All values in the table were calculated with r2SCAN in the unnamed code and give the distance to the site's neighbours and density of states near the Fermi level of 8 point defects in crystals that contain tungsten.

| crystal | crystal structure | defect | mean distance to neighbours (Å) | DOS within 0.4 eV of the Fermi level (states/eV per atom) |
|---|---|---|---|---|
| WN | WC type | 25% Sb | 2.373 | 0.341 |
| WMoSi4C6 | P3m1 | B-doped, cell of 48 atoms | 1.758 | 0.285 |
| Ti2WMoSi4 | Pmm2 | 6.25% Ge, +1.5% biaxial strain in the (001) plane | 2.791 | 0.401 |
| TaWN2 | Pmm2 | As-doped, cell of 24 atoms | 2.405 | 0.362 |
| TaWMoP3 | P3m1 | As-doped, cell of 24 atoms | 2.555 | 0.397 |
| WMo4 | C2/m | 12.5% Ta | 2.758 | 0.485 |
| VW2N3 | Amm2 | 10% Sn | 2.309 | 0.461 |
| Ta5W4Mo | P4/mmm | Zr-doped, cell of 40 atoms | 2.827 | 0.778 |

- Crystals with a higher density of states near the Fermi level tend to have a larger distance to the site's neighbours.
- Against this tendency, VW2N3 with 10% Sn has a higher density of states near the Fermi level than As-doped TaWN2 (0.461 states/eV per atom and 0.362 states/eV per atom) and still a smaller distance to the site's neighbours (2.309 Å and 2.405 Å).
- Zr-doped Ta5W4Mo has the highest density of states near the Fermi level in the table (0.778 states/eV per atom), and B-doped WMoSi4C6 has the lowest density of states near the Fermi level (0.285 states/eV per atom).